Below are 8 crystals that contain lead with their mean nearest-neighbour distance and electronic permittivity. All values were calculated with PBEsol in the unnamed code.

\begin{tabular}{lrr}
\hline
crystal & mean nearest-neighbour distance (Å) & electronic relative permittivity \\
\hline
CrPb2O5 (C2/m) & 1.8912 & 5.46 \\
WPb2O5 (C2/m) & 1.9800 & 4.55 \\
PbSb2O6 (P-31m) & 2.0688 & 4.56 \\
PbClF (P4/nmm) & 2.7022 & 4.80 \\
Cd2Pb2Te3Se (P3m1) & 2.8673 & 9.03 \\
CaPbCl4 (R-3m) & 2.8838 & 4.02 \\
CsPbBr3 (Pnma) & 3.0865 & 4.09 \\
RbPbI3 (Cmcm) & 3.2819 & 5.19 \\
\hline
\end{tabular}

The mean nearest-neighbour distance ranges from 1.8912 Å for CrPb2O5 up to 3.2819 Å for RbPbI3. The electronic permittivity does not follow the mean nearest-neighbour distance in any clear way in this set. With a mean nearest-neighbour distance of 2.8673 Å, Cd2Pb2Te3Se is very close to CaPbCl4 at 2.8838 Å. Their electronic permittivity is another matter, at 9.03 and 4.02 respectively.